**On the elastic constant C44, elastic constant C13 and bulk modulus of crystals of space group P3m1**

Calculations with PET-OMat-S in UPET were made for 7 crystals of space group P3m1, and the elastic constant C44, elastic constant C13 and bulk modulus obtained from them are listed below. Unlike the other columns, the mean atomic mass was not calculated but taken from the chemical formula. Calculations of this kind did not show whether all of these crystals could be made, and some of them existed only on paper.

```
crystal      C44 (GPa)  mean atomic mass (u)  C13 (GPa)  bulk modulus (GPa)
AlGa2B3N6        121.2                 23.57       97.1              235.39
Zn2BeSe2S         29.2                 54.96       36.2               64.09
Ga3As2N           35.4                 62.17       38.7               71.97
Cr2W2P3N         129.8                 72.33      143.2              180.75
ZnSnAs2           19.6                 83.48       19.7               49.69
CoPt2Mo3Si3       38.6                 91.24      138.1              178.22
HfMoN             82.8                 96.15      149.5              216.73
```

Where the bulk modulus was higher, the elastic constant C44 was mostly higher too. This did not hold for AlGa2B3N6 and Cr2W2P3N. The bulk modulus of AlGa2B3N6 was higher (235.39 GPa against 180.75 GPa), while its elastic constant C44 was lower (121.2 GPa against 129.8 GPa).

The mean bulk modulus was 176.21 GPa for the 4 crystals that contain nitrogen and 97.33 GPa for the others. Although Cr2W2P3N and CoPt2Mo3Si3 hardly differed in bulk modulus (180.75 GPa against 178.22 GPa), they differed clearly in elastic constant C44, which was 129.8 GPa for Cr2W2P3N and 38.6 GPa for CoPt2Mo3Si3. Among the crystals of the table, AlGa2B3N6 had the highest bulk modulus, at 235.39 GPa, and ZnSnAs2 the lowest, at 49.69 GPa.